The following table gives the formation energy, Fermi velocity and lattice parameter a for 10 crystals of space group P-3m1 that contain nitrogen. Every entry is the result of an r2SCAN calculation performed with VASP 6.6.1.

| crystal | formation energy (eV/atom) | mean Fermi velocity (×10⁵ m/s) | a (Å) |
|---|---|---|---|
| Ga2PN | 0.3140 | 9.3 | 3.11 |
| CrMoN2 | -0.4859 | 4.5 | 2.79 |
| Cd2NF | -0.5366 | 2.1 | 3.38 |
| TaWN2 | -0.6551 | 6.2 | 2.87 |
| NbMoN2 | -0.8516 | 6.0 | 2.93 |
| HfWN2 | -0.8996 | 4.4 | 2.93 |
| VMoN2 | -0.9096 | 4.8 | 2.81 |
| HfCrN2 | -1.1595 | 5.0 | 3.06 |
| ZrTaN2 | -1.2956 | 5.1 | 3.02 |
| TiTaN2 | -1.3674 | 3.5 | 2.93 |

I can see no clear relation between lattice parameter a and formation energy in this table. The 3 crystals that contain molybdenum have a mean lattice parameter a of 2.84 Å, the others one of 3.04 Å. The largest lattice parameter a in the table belongs to Cd2NF and the smallest to CrMoN2.